Here are the calculated mean nearest-neighbour distance, density of states near the Fermi level and density of 6 crystals that contain germanium. Method: PBEsol, run in CP2K. The mean atomic mass is not a calculated result. It follows from the formula.

\begin{tabular}{lrrrrr}
\hline
crystal & structure & mean atomic mass (u) & mean nearest-neighbour distance (Å) & DOS within 0.2 eV of the Fermi level (states/eV per atom) & density (g/cm³) \\
\hline
Ni3RuSi3Ge & R3 & 54.3 & 2.38 & 0.365 & 7.50 \\
Ti2Ni2Si3Ge & Pm & 46.3 & 2.41 & 0.574 & 5.57 \\
NbNi2Ge & Pmmn & 70.7 & 2.48 & 0.893 & 8.86 \\
PtGe & P2\_13 & 133.9 & 2.59 & 0.315 & 13.52 \\
LaIrGe3 & I4mm & 109.8 & 2.60 & 0.286 & 9.01 \\
SrPtGe3 & I4mm & 100.1 & 2.66 & 0.312 & 7.99 \\
\hline
\end{tabular}

The density of states near the Fermi level and the mean nearest-neighbour distance mostly run against each other: a higher density of states near the Fermi level usually means a smaller mean nearest-neighbour distance. NbNi2Ge is an exception. Its density of states near the Fermi level is higher than that of Ni3RuSi3Ge (0.893 states/eV per atom against 0.365 states/eV per atom), but its mean nearest-neighbour distance is larger (2.48 Å against 2.38 Å).